The following 8 films with (110) faces are shown with surface energy and minimum direct gap. The calculations used r2SCAN and were run in the unnamed plane-wave code.

| crystal | crystal structure | film | surface energy (J/m²) | minimum direct gap (eV) |
|---|---|---|---|---|
| SiO2(110) | rutile | 11.9 Å | 1.373 | 4.87 |
| ZnO(110) | P4_2/mnm | 17.6 Å | 1.128 | 1.33 |
| LiF(110) | rock salt | 12.9 Å | 0.934 | 6.96 |
| GaInP2(110) | Pmn2_1 | 3.6 Å | 0.817 | 0.55 |
| TiO2(110) | C2/m | 10.7 Å | 0.778 | 3.24 |
| SrF2(110) | fluorite | 4.1 Å | 0.583 | 6.65 |
| CdSiBi2(110) | I-42d | 4.6 Å | 0.338 | 0.56 |
| Bi2SeO6(110) | Ccce | 10.7 Å | 0.240 | 3.21 |

The surface energy does not follow the minimum direct gap in any clear way. Of these crystals, SiO2(110) has the highest surface energy, at 1.373 J/m². Bi2SeO6(110) has the lowest surface energy, at 0.240 J/m². TiO2(110) and Bi2SeO6(110) have nearly the same minimum direct gap, 3.24 eV and 3.21 eV. Their surface energy differs clearly, 0.778 J/m² against 0.240 J/m².